### Mean nearest-neighbour distances of crystals that contain tungsten, calculated values

Calculations with rev-vdW-DF2 in CP2K supply the mean nearest-neighbour distances of the 8 crystals that contain tungsten shown below. The column of mean atomic mass is derived from the chemical formulae rather than from the calculations.

```
crystal,structure,mean nearest-neighbour distance (Å),mean atomic mass (u)
Ta5WN6,Pmm2,2.21,98
W3N8,Cmmm,1.96,60
WTeS,P6_3mc,2.54,114
VW3Se2S6,Imm2,2.42,79
Ti3WC4,R-3m,2.16,47
NbW2,CdI2 type,2.77,154
WS2,CdI2 type,2.43,83
HfWSe4,P3m1,2.62,113
```

Of the crystals in the table, NbW2 has the largest mean nearest-neighbour distance, at 2.77 Å, and W3N8 the smallest, at 1.96 Å. In general, a larger mean nearest-neighbour distance is accompanied by a higher mean atomic mass, though the relation is not strict. The tendency does not hold for VW3Se2S6 and Ta5WN6. With a mean nearest-neighbour distance of 2.42 Å, VW3Se2S6 lies above Ta5WN6 at 2.21 Å, yet the mean atomic mass of VW3Se2S6 is lower, with 79 u against 98 u.